**Films that contain oxygen: minimum direct gap and ionisation energy**

For 7 films that contain oxygen, I give the minimum direct gap and ionisation energy below. These are calculated values, obtained with PBEsol+U as implemented in VASP. The crystal structures were relaxed beforehand with PBE.

```
crystal,crystal structure,film,minimum direct gap (eV),ionisation energy (eV)
TiSiO4(100),Cmmm,6.3 Å,3.7,7.911
TiSnO4(100),I-4m2,3.9 Å,3.2,7.758
MgZnO2(110),P4/mmm,4.3 Å,2.5,5.258
TiO2(001),I4_1/amd,12.1 Å,2.1,6.162
VAlO4(100),I-4m2,5.5 Å,1.3,7.357
ZnSn2O5(001),Cmcm,15.6 Å,0.8,6.601
TiWO4(001),P2_1/c,9.9 Å,0.6,4.961
```

For minimum direct gap, the range runs from 0.6 eV for TiWO4(001) up to 3.7 eV for TiSiO4(100). Crystals with a higher ionisation energy mostly have a larger minimum direct gap as well, though not in every case. Compare VAlO4(100) with MgZnO2(110): VAlO4(100) has the higher ionisation energy (7.357 eV versus 5.258 eV), but a minimum direct gap (1.3 eV) that is smaller than that of MgZnO2(110) (2.5 eV).